Distance to the site's neighbours and change in volume per atom of selected point defects in crystals that contain nitrogen

For 8 point defects in crystals that contain nitrogen I calculated distance to the site's neighbours and change in volume per atom with PET-MAD-S 1.6. The runs were done in UPET 0.3.1, and the results are in the table.

| crystal | crystal structure | defect | mean distance to neighbours (Å) | change in volume (%) |
|---|---|---|---|---|
| Ti6CN5 | C2/m | Se-doped, cell of 24 atoms | 2.3903 | 5.9 |
| Ti4CN3 | Pmmm | 8.33% Cl | 2.3708 | 3.5 |
| NbMoCN | R3m | 25% O | 2.3335 | 0.3 |
| WMoN2 | P3m1 | 25% O | 2.2534 | 0.6 |
| WN | WC type | 5.56% Mo | 2.2131 | -0.1 |
| TiN | rock salt | 12.5% O | 2.2043 | 0.2 |
| AlIn3N4 | R3m | O-doped, cell of 32 atoms | 2.1965 | 0.1 |
| TaNbN | P3m1 | W-doped, cell of 27 atoms | 2.1857 | -0.7 |

The change in volume per atom of Se-doped Ti6CN5 is the largest in the set (5.9 %), and that of W-doped TaNbN is the smallest (-0.7 %). Sorting by change in volume per atom roughly sorts by distance to the site's neighbours as well, with a larger change in volume per atom usually meaning a larger distance to the site's neighbours. Compare WMoN2 with 25% O with NbMoCN with 25% O: change in volume per atom 0.6 % against 0.3 %, so WMoN2 with 25% O has the larger change in volume per atom. Its distance to the site's neighbours, 2.2534 Å, is still smaller than the 2.3335 Å of NbMoCN with 25% O. Splitting the table, the 3 crystals that contain carbon average 3.2 % in change in volume per atom, against 0.0 % for all others.